**Films that contain magnesium: surface energy and mean nearest-neighbour distance**

Using PBEsol in VASP, we calculated the surface energy and mean nearest-neighbour distance of 13 films that contain magnesium, and the results are listed below.

| crystal | crystal structure | film | surface energy (J/m²) | mean nearest-neighbour distance (Å) |
|---|---|---|---|---|
| MgZnCdTe3(10-10) | P6_3mc | 3.9 Å | 0.3 | 2.654 |
| MgCd2Te2Se(010) | Cm | 4.5 Å | 0.3 | 2.614 |
| MgNiTe4(001) | P2_1/c | 13.4 Å | 0.3 | 2.606 |
| MgHgTeSe(11-20) | R3m | 6.7 Å | 0.3 | 2.622 |
| MgPb(100) | C2/m | 11.0 Å | 0.5 | 3.118 |
| LiMgSn(110) | half-Heusler | 6.7 Å | 0.6 | 2.713 |
| Mg6SiSn2(001) | Immm | 21.0 Å | 0.7 | 2.788 |
| Mg2SeS(100) | Pmmn | 7.5 Å | 0.8 | 2.474 |
| Mg3P2(11-20) | P-3m1 | 6.2 Å | 1.0 | 2.551 |
| MgSiN2(11-20) | P3m1 | 7.7 Å | 1.0 | 1.771 |
| MgTa2O6(100) | P4_2/mnm | 9.5 Å | 1.2 | 1.921 |
| MgZnO2(11-20) | R3m | 6.5 Å | 1.2 | 1.903 |
| MgO(110) | rock salt | 4.5 Å | 2.5 | 2.058 |

For mean nearest-neighbour distance, the extremes are MgPb(100) (3.118 Å), with the largest value, and MgSiN2(11-20) (1.771 Å), with the smallest value. A higher surface energy mostly comes with a smaller mean nearest-neighbour distance in this table, though not in every case. Exceptions exist. Take Mg6SiSn2(001): its surface energy, 0.7 J/m², is higher than that of MgNiTe4(001), 0.3 J/m². Yet its mean nearest-neighbour distance, 2.788 Å, is larger than that of MgNiTe4(001), 2.606 Å.